### Calculated work function and mean nearest-neighbour distance for films that contain aluminium

This table gathers calculated work function and mean nearest-neighbour distance for 10 films that contain aluminium. The calculations were done in VASP 6.6.1 with PBEsol.

| crystal | crystal structure | film | work function (eV) | mean nearest-neighbour distance (Å) |
|---|---|---|---|---|
| Al2In3(001) | – | 11 Å, Al at the surface | 4.33 | 3.12 |
| AlAu2(001) | I4/mmm | 4.4 Å | 4.83 | 2.73 |
| AlGaInAu2(0001) | – | 13 Å, Al at the surface | 4.17 | 2.61 |
| AlPd(110) | CsCl type | 4.3 Å | 4.86 | 2.58 |
| Al3Ir(11-20) | R-3m | 5.8 Å | 4.43 | 2.55 |
| MgAl2Cu(001) | – | 11 Å, Al at the surface | 4.24 | 2.52 |
| Al2CdPt(10-10) | P-3m1 | 3.6 Å | 3.49 | 2.51 |
| Al2NiPt(110) | P4/mmm | 4.2 Å | 4.96 | 2.48 |
| Al3Cu2(0001) | P-3m1 | 15.0 Å | 4.29 | 2.48 |
| AlFe(110) | CsCl type | 10.1 Å | 4.64 | 2.45 |

Al2NiPt(110) has the largest work function here, 4.96 eV, while Al2CdPt(10-10) has the smallest work function, 3.49 eV. Knowing the work function of a crystal here tells us little about its mean nearest-neighbour distance. A similar work function does not mean a similar mean nearest-neighbour distance: Al2In3(001) has 4.33 eV and Al3Cu2(0001) has 4.29 eV, but their mean nearest-neighbour distances are 3.12 Å and 2.48 Å.